Work function and density of states near the Fermi level of films that contain titanium

Each row gives the calculated work function and density of states near the Fermi level of one of 8 films that contain titanium (PBE, PySCF). Structures: relaxed with PBEsol before these calculations.

```
crystal         crystal structure                    film  work function (eV)  DOS within 0.2 eV of the Fermi level (states/eV per atom)
Ti3In(0001)                     –  7 Å, In at the surface                 4.1                                                       2.20
HfTiSi2(100)                    –  7 Å, Hf at the surface                 3.7                                                       0.51
Ti2N(001)                I4_1/amd                   4.4 Å                 3.3                                                       0.57
TiOs(110)               CsCl type                   6.5 Å                 4.6                                                       0.82
TiSi(100)                       –  7 Å, Ti at the surface                 3.9                                                       0.67
Ti2HgSn(110)                 Pmmm                   4.8 Å                 4.2                                                       1.22
Hf2Ti9In(0001)                  –  7 Å, Hf at the surface                 4.2                                                       1.61
TiGe2(010)                   Immm                   5.3 Å                 4.0                                                       0.71
```

Where the work function is larger, the density of states near the Fermi level tends to be higher too. Compare TiOs(110) and Ti3In(0001): the work function is 4.6 eV against 4.1 eV, so larger for TiOs(110), but the density of states near the Fermi level of TiOs(110), 0.82 states/eV per atom, is lower than the 2.20 states/eV per atom of Ti3In(0001). Of all entries, TiOs(110) has the largest work function, at 4.6 eV, while Ti2N(001) has the smallest, at 3.3 eV.